Calculated density, volume per atom and minimum direct gap for crystals that contain indium

Listed below are the density, volume per atom and minimum direct gap of 12 crystals that contain indium, as calculated with rev-vdW-DF2 in VASP 6.6.1. The column with the mean atomic mass needs no calculation, since the formula alone determines it.

```
crystal	density (g/cm³)	mean atomic mass (u)	volume per atom (Å³)	minimum direct gap (eV)
In2NCl (Pmn2_1)	5.315	69.8	21.800	0.951
ScInH2F2 (R3m)	3.526	33.3	15.680	1.304
ScAlIn2N4 (R3m)	6.544	44.7	11.343	1.570
GaInP2 (P-4m2)	4.416	61.6	23.171	0.743
GaInN2 (P-62m)	5.049	53.1	17.477	0.327
InAgBrCl (Amm2)	5.050	84.5	27.790	1.795
In4TeSeS2 (Cm)	5.041	91.2	30.058	0.363
GaIn3Se4 (Pm)	5.311	91.3	28.534	0.167
InSe (P-6m2)	5.386	96.9	29.875	0.149
InB5N6 (Cm)	3.948	21.1	8.864	2.821
InS (R3m)	4.589	73.4	26.573	0.612
Ga3InSe4 (Cm)	5.074	80.0	26.173	0.432
```

In4TeSeS2 has the largest volume per atom of all entries (30.058 Å³), while InB5N6 has the smallest (8.864 Å³). In most cases, the crystal with the larger volume per atom also has the higher mean atomic mass.

An exception: ScInH2F2 has a volume per atom of 15.680 Å³ and ScAlIn2N4 one of 11.343 Å³, so the volume per atom of ScInH2F2 is larger. Even so, the mean atomic mass of ScInH2F2 (33.3 u) is lower than that of ScAlIn2N4 (44.7 u). The mean volume per atom is 14.871 Å³ for the 4 crystals that contain nitrogen and 25.982 Å³ for all others.